## A table of crystals of space group P-31m with formation energy, lattice parameter c and mean nearest-neighbour distance

We ran LDA in GPAW on 6 crystals of space group P-31m. What came out is the formation energy, lattice parameter c and mean nearest-neighbour distance you see in the table.

```
crystal      formation energy (eV/atom)  c (Å)  mean nearest-neighbour distance (Å)
CdSn2Cl6                        -1.1444  5.844                                 2.63
Zr10SiSb6As                     -0.9450  5.751                                 2.78
PbAs2O6                         -1.5507  5.399                                 1.92
SrAs2O6                         -2.0861  5.360                                 1.91
HgAs2O6                         -1.3265  4.922                                 1.90
Nb2N                            -1.2507  4.906                                 2.13
```

Now compare the formation energy with the mean nearest-neighbour distance. A higher formation energy mostly comes with a larger mean nearest-neighbour distance. Here's an exception. The formation energy of HgAs2O6, -1.3265 eV/atom, is higher than the -1.5507 eV/atom of PbAs2O6. Even so, the mean nearest-neighbour distance of HgAs2O6 is smaller: 1.90 Å, where PbAs2O6 has 1.92 Å.